We consider 13 single layers. Their mean nearest-neighbour distance, energy above the bulk and minimum direct gap were calculated at the PBEsol+D3(BJ) level with SIESTA and are listed in the table.

```
crystal     mean nearest-neighbour distance (Å)  energy above the bulk (J/m²)  minimum direct gap (eV)
GaSe                                      2.452                         0.475                    2.414
MgBr2                                     2.668                         0.387                    5.239
In4TeSe2S                                 2.633                         0.480                    1.559
LiBiBr2Cl2                                2.669                         0.368                    3.238
BiSbSe3                                   2.861                         0.708                    1.149
Zn2PBr                                    2.352                         0.505                    0.622
BiSbTe3                                   3.042                         0.795                    1.068
Bi2Se3                                    2.893                         0.760                    1.383
SnSe2                                     2.724                         0.671                    1.154
ZnCdCl4                                   2.508                         0.329                    4.419
SnSeS                                     2.626                         0.631                    0.894
InTe                                      2.796                         0.552                    1.955
Bi2Te3                                    3.076                         0.818                    1.315
```

In general, the mean nearest-neighbour distance is larger where the energy above the bulk is higher, with some exceptions. An example that departs from the trend is Zn2PBr. Its energy above the bulk of 0.505 J/m² lies above the 0.368 J/m² of LiBiBr2Cl2, yet its mean nearest-neighbour distance is smaller: 2.352 Å against 2.669 Å. Among these crystals, Bi2Te3 has the largest mean nearest-neighbour distance, 3.076 Å, and Zn2PBr the smallest, 2.352 Å.